**Fermi velocity and density of states near the Fermi level across crystals that contain germanium, as calculated**

Using r2SCAN as implemented in VASP, we computed the Fermi velocity and density of states near the Fermi level of 9 crystals that contain germanium, and the table shows them side by side. Before these calculations, the crystal structures were relaxed with PBEsol. Mean atomic masses are fixed by the formula alone and are not outputs of the calculations.

| crystal | structure | mean Fermi velocity (×10⁵ m/s) | DOS within 0.2 eV of the Fermi level (states/eV per atom) | mean atomic mass (u) |
|---|---|---|---|---|
| TaGe2Sb | R3m | 3.894 | 0.52 | 112 |
| Gd2SiGe | Amm2 | 3.751 | 0.52 | 104 |
| VGe2Pb | P4/mmm | 5.044 | 0.46 | 101 |
| GeSn | NiAs type | 10.357 | 0.47 | 96 |
| Ge2SnAs | Pmm2 | 10.100 | 0.36 | 85 |
| MoGe2 | I4/mmm | 4.227 | 0.16 | 80 |
| MgCdGe | I-4m2 | 8.405 | 0.44 | 70 |
| TiGe2 | Immm | 6.168 | 0.50 | 64 |
| SiGe | I-4m2 | 13.704 | 0.34 | 50 |

Where the Fermi velocity is higher, the mean atomic mass is usually lower. The rule does not hold for every pair. GeSn has a higher Fermi velocity than TiGe2 (10.357 ×10⁵ m/s against 6.168 ×10⁵ m/s), yet a higher mean atomic mass (96 u against 64 u). Across the table, Fermi velocities run from 3.751 ×10⁵ m/s for Gd2SiGe to 13.704 ×10⁵ m/s for SiGe.